**Density of states near the Fermi level and Fermi velocity in crystals of two elements**

For 9 crystals of two elements, the density of states near the Fermi level and Fermi velocity given below were calculated with rev-vdW-DF2, using VASP. The crystal structures were relaxed beforehand with r2SCAN, a different method from the one used for these values. Unlike the other columns, the mean atomic mass is obtained directly from the formula and not from the calculations.

```
crystal	DOS within 0.2 eV of the Fermi level (states/eV per atom)	mean Fermi velocity (×10⁵ m/s)	mean atomic mass (u)
CuAg (P4/nmm)	0.281	10.887	85.71
ZrAg (P4/nmm)	0.576	4.841	99.55
NbN (NiAs type)	0.204	4.401	53.46
RhRu (C2/m)	1.155	4.107	101.99
NbAl3 (I4/mmm)	0.155	2.913	43.46
Ba2N (R-3m)	0.637	2.778	96.22
NbAg3 (Cu3Au type)	2.146	1.838	104.13
CsO2 (I4/mmm)	2.277	0.951	54.97
CsSb (P6_3/mmc)	4.573	0.846	127.34
```

In general, the Fermi velocity is lower where the density of states near the Fermi level is higher. ZrAg and NbAl3 are one exception. ZrAg has the higher density of states near the Fermi level of the two, 0.576 states/eV per atom compared with 0.155 states/eV per atom, while its Fermi velocity, 4.841 ×10⁵ m/s, is higher than that of NbAl3, 2.913 ×10⁵ m/s. The density of states near the Fermi level ranges from 0.155 states/eV per atom for NbAl3 to 4.573 states/eV per atom for CsSb.